**Films with (11-20) faces: computed band gap and ionisation energy**

This table lists the band gap and ionisation energy of 10 films with (11-20) faces. All values were calculated with PBE+D3(BJ) in CP2K. The structures used here come from an earlier relaxation with PBEsol.

<table>
<tr><th>crystal</th><th>crystal structure</th><th>film</th><th>band gap (eV)</th><th>ionisation energy (eV)</th></tr>
<tr><td>SiC3(11-20)</td><td>R3m</td><td>4.2 Å</td><td>0.46</td><td>4.463</td></tr>
<tr><td>In2SbAs(11-20)</td><td>R3m</td><td>11.2 Å</td><td>0.60</td><td>4.577</td></tr>
<tr><td>GaInSbP(11-20)</td><td>R3m</td><td>8.4 Å</td><td>0.87</td><td>4.788</td></tr>
<tr><td>Si2GeC(11-20)</td><td>R3m</td><td>3.4 Å</td><td>0.63</td><td>4.862</td></tr>
<tr><td>Mg2AsI(11-20)</td><td>R3m</td><td>6.6 Å</td><td>1.47</td><td>5.012</td></tr>
<tr><td>In2PN(11-20)</td><td>P3m1</td><td>3.8 Å</td><td>1.61</td><td>5.358</td></tr>
<tr><td>MgZnO2(11-20)</td><td>R3m</td><td>4.9 Å</td><td>2.06</td><td>5.533</td></tr>
<tr><td>MgZn2O3(11-20)</td><td>P3m1</td><td>4.8 Å</td><td>1.97</td><td>5.714</td></tr>
<tr><td>Zn2SeS(11-20)</td><td>R3m</td><td>5.8 Å</td><td>2.20</td><td>5.806</td></tr>
<tr><td>Al4InP5(11-20)</td><td>R3m</td><td>7.8 Å</td><td>1.41</td><td>5.825</td></tr>
</table>

In most cases a larger band gap goes with a higher ionisation energy. MgZnO2(11-20) and Al4InP5(11-20) break the pattern. MgZnO2(11-20) has the larger band gap, at 2.06 eV against 1.41 eV. Its ionisation energy, 5.533 eV, is lower than the 5.825 eV of Al4InP5(11-20). The 3 crystals that contain zinc have a mean band gap of 2.08 eV. For the others the mean is 1.01 eV. Of all crystals here, Zn2SeS(11-20) has the largest band gap: 2.20 eV. SiC3(11-20) has the smallest band gap: 0.46 eV.